## Crystals of space group P2_1/c: band gaps

The table lists band gaps for 7 crystals of space group P2_1/c, calculated with rVV10 in VASP 6.6.1. The structures used here are r2SCAN relaxations. The mean atomic mass follows directly from the composition and was not calculated.

| crystal | band gap (eV) | mean atomic mass (u) |
|---|---|---|
| LuScAl2O6 | 3.007 | 37.0 |
| ZrO2 | 3.648 | 41.1 |
| ZrSnO4 | 2.638 | 45.7 |
| LuScAl2S6 | 0.922 | 46.6 |
| HfSnO4 | 2.593 | 60.2 |
| TiSe2 | 0.000 | 68.6 |
| LuScAl2Se6 | 0.501 | 74.8 |

ZrO2 has the largest band gap in the table, 3.648 eV, and TiSe2 the smallest, 0.000 eV. A smaller band gap is mostly found in crystals whose mean atomic mass is higher. An exception: ZrO2 has a higher mean atomic mass than LuScAl2O6 (41.1 u against 37.0 u), while its band gap is larger (3.648 eV against 3.007 eV).